Data brief: formation energy and volume per atom of crystals of space group I4_1/amd that contain lead

The table lists the formation energy and volume per atom of 7 crystals of space group I4_1/amd that contain lead, calculated with PBE in VASP. Unlike the other columns, the mean atomic mass came from the formula rather than from the calculations.

```
crystal     formation energy (eV/atom)  volume per atom (Å³)  mean atomic mass (u)
VPbO4                            −1.75                 14.65                  53.7
Cu2PbO2                          −0.63                 15.59                  73.3
SmNi9Pb2                          0.03                 14.69                  91.1
HoCoNi8Pb2                        0.08                 14.51                  92.3
Na2CoPb2                          0.14                 25.32                 103.9
CrNi2Pb3                          0.25                 20.55                 131.8
Cr2AuPb2                          0.44                 23.25                 143.1
```

The formation energy was highest for Cr2AuPb2, with 0.44 eV/atom, and lowest for VPbO4, with −1.75 eV/atom. The formation energy followed the order of the mean atomic mass throughout the table, with no exceptions.

PBE tends to give slightly too large volumes. The resulting densities are correspondingly slightly too low.